### Calculated distance to the site's neighbours and substitution energy for point defects in crystals that contain germanium

The table below lists the distance to the site's neighbours and substitution energy of 8 point defects in crystals that contain germanium, calculated with MACE-MPA-0 in MACE 0.3.16.

```
crystal    crystal structure                             defect  mean distance to neighbours (Å)  substitution energy (eV)
MgGeP2                 I-42d         In-doped, cell of 40 atoms                            2.592                     1.172
SiGe                   P-6m2         Al-doped, cell of 72 atoms                            2.477                     0.455
Si5Ge                   P2/m         As-doped, cell of 24 atoms                            2.473                     0.081
WSiGe                   I4mm         Ga-doped, cell of 27 atoms                            2.693                     0.067
NiGe                    Pnma         Al-doped, cell of 32 atoms                            2.468                    -0.406
TiVGe4                  F222         Nb-doped, cell of 36 atoms                            2.792                    -0.637
GeBi2Te4                   –  Ti-doped, sheet, cell of 28 atoms                            2.865                    -0.722
SiGeSn2O8               Cmm2         Al-doped, cell of 24 atoms                            1.945                    -2.498
```

Plotting the substitution energy against the distance to the site's neighbours for these entries gives no recognizable trend. Of all entries, In-doped MgGeP2 has the highest substitution energy (1.172 eV) and Al-doped SiGeSn2O8 the lowest (-2.498 eV). The defects carry no charge. Atoms added or removed are exchanged with the pure elements.